### Volume per atom, Drude plasma energy and product of resistivity and mean free path of crystals that contain copper

The table lists the volume per atom, Drude plasma energy and product of resistivity and mean free path of 6 crystals that contain copper, calculated with PBE in VASP.

\begin{tabular}{lrrrr}
\hline
crystal & structure & volume per atom (Å³) & Drude plasma energy (eV) & resistivity × mean free path (×10⁻¹⁶ Ω m²) \\
\hline
LuInCu2 & Heusler & 17.8 & 5.19 & 13.81 \\
AlCu & P3m1 & 14.0 & 5.74 & 13.25 \\
YCu & CsCl type & 21.1 & 5.06 & 11.57 \\
Co2CuAg & P3m1 & 13.0 & 6.25 & 9.04 \\
AlCo2Cu & P4/mmm & 11.5 & 4.26 & 8.20 \\
Co2NiCu & P-6m2 & 11.2 & 6.03 & 7.13 \\
\hline
\end{tabular}

Crystals with a larger volume per atom mostly have a larger product of resistivity and mean free path as well. Counterexample: YCu and LuInCu2. Volume per atom: 21.1 Å³ and 17.8 Å³. Product of resistivity and mean free path: 11.57 ×10⁻¹⁶ Ω m² and 13.81 ×10⁻¹⁶ Ω m². So YCu has the larger volume per atom and yet the smaller product of resistivity and mean free path. Volume per atom: maximum 21.1 Å³ (YCu), minimum 11.2 Å³ (Co2NiCu).